# Films with (010) faces: surface energy and mean nearest-neighbour distance

The table lists 8 films with (010) faces. For each, it gives the surface energy and mean nearest-neighbour distance. All values were calculated with PET-MAD-S 1.6 in UPET 0.3.1.

```
crystal         crystal structure    film  surface energy (J/m²)  mean nearest-neighbour distance (Å)
HfNb2MoC4(010)               C2/m   7.9 Å                   3.35                               2.1299
TiIrSi(010)                  Pnma   3.8 Å                   2.57                               2.4701
Mo2Si3Ge(010)                Amm2   4.6 Å                   1.97                               2.4998
HfPtSi2(010)               Pmc2_1  13.6 Å                   2.99                               2.5347
W3MoSi8(010)                 Immm  11.7 Å                   2.15                               2.5541
TiTaAl4(010)                 Amm2   5.8 Å                   1.99                               2.7355
GaAlSb2(010)                   Cm   8.3 Å                   0.41                               2.7484
Pb3SeS2(010)                 Immm   9.0 Å                   0.32                               2.9244
```

The surface energy and the mean nearest-neighbour distance tend to move in opposite directions. A higher surface energy usually comes with a smaller mean nearest-neighbour distance. Not every pair fits. W3MoSi8(010) has the higher surface energy, 2.15 J/m² compared with 1.97 J/m² for Mo2Si3Ge(010). Its mean nearest-neighbour distance, 2.5541 Å, is larger than the 2.4998 Å of Mo2Si3Ge(010). The top value of the mean nearest-neighbour distance belongs to Pb3SeS2(010): 2.9244 Å. The bottom value belongs to HfNb2MoC4(010): 2.1299 Å.